For 11 crystals of space group P3m1 we calculated the volume per atom and formation energy with PBE+D3(BJ) in GPAW, and the table collects those values.

| crystal | volume per atom (Å³) | formation energy (eV/atom) |
|---|---|---|
| TaNb3Te8 | 24.92 | −0.4246 |
| Hf2VTe3Se3 | 24.79 | −0.8468 |
| Bi7AsSe4 | 29.03 | −0.1608 |
| TaNb3Se8 | 20.71 | −0.8529 |
| TiSn2SeS5 | 21.54 | −0.7763 |
| CdHgSeS | 27.21 | −0.4091 |
| TaNb3S8 | 18.26 | −1.1887 |
| AgHgIBr | 29.56 | −0.2566 |
| Hf3PtSe5S3 | 22.49 | −1.2230 |
| ZrTi2Se2S4 | 20.03 | −1.3794 |
| NbWSe2S2 | 19.14 | −0.8783 |

- Now compare formation energy with volume per atom: crystals with a higher formation energy mostly have a larger volume per atom too.
- Against the trend, TaNb3Se8 has a higher formation energy than Hf3PtSe5S3, −0.8529 eV/atom against −1.2230 eV/atom, and a volume per atom that is smaller, 20.71 Å³ against 22.49 Å³.
- Averaged over the 6 crystals that contain sulfur, the volume per atom is 21.45 Å³, while the others come to 25.80 Å³.
- The volume per atom spans from 18.26 Å³ for TaNb3S8 up to 29.56 Å³ for AgHgIBr.